Covered here: 10 crystals of space group Cmmm, each with its Poisson's ratio, minimum direct gap and minimum optical phonon frequency as calculated by r2SCAN in VASP.

| crystal | Poisson's ratio | minimum direct gap (eV) | min. optical phonon at Γ (cm⁻¹) |
|---|---|---|---|
| Si3GeO8 | 0.220 | 4.832 | 216 |
| Si3SnO8 | 0.240 | 4.302 | 191 |
| HfSi2SnO8 | 0.271 | 3.647 | 97 |
| Si2GeSnO8 | 0.253 | 3.398 | 171 |
| HfSnO4 | 0.294 | 3.032 | 123 |
| SnSiO4 | 0.271 | 2.983 | 149 |
| TiSi3O8 | 0.234 | 2.228 | 170 |
| ZrGeO4 | 0.287 | 1.930 | 130 |
| GeSn3O8 | 0.292 | 1.668 | 124 |
| Si2SnPbO8 | 0.289 | 1.597 | 90 |

As a rule, though not always, the entries with a higher Poisson's ratio show a lower minimum optical phonon frequency. HfSnO4 and Si2SnPbO8 run against this tendency: HfSnO4 has the higher Poisson's ratio of the two (0.294 against 0.289), yet its minimum optical phonon frequency is higher (123 cm⁻¹ against 90 cm⁻¹).

GeSn3O8 is another exception: its Poisson's ratio is higher than that of HfSi2SnO8 (0.292 vs. 0.271), yet its minimum optical phonon frequency is higher (124 cm⁻¹ vs. 97 cm⁻¹). At 0.294, the Poisson's ratio of HfSnO4 is the highest listed. Si3GeO8 sits at the other end with 0.220.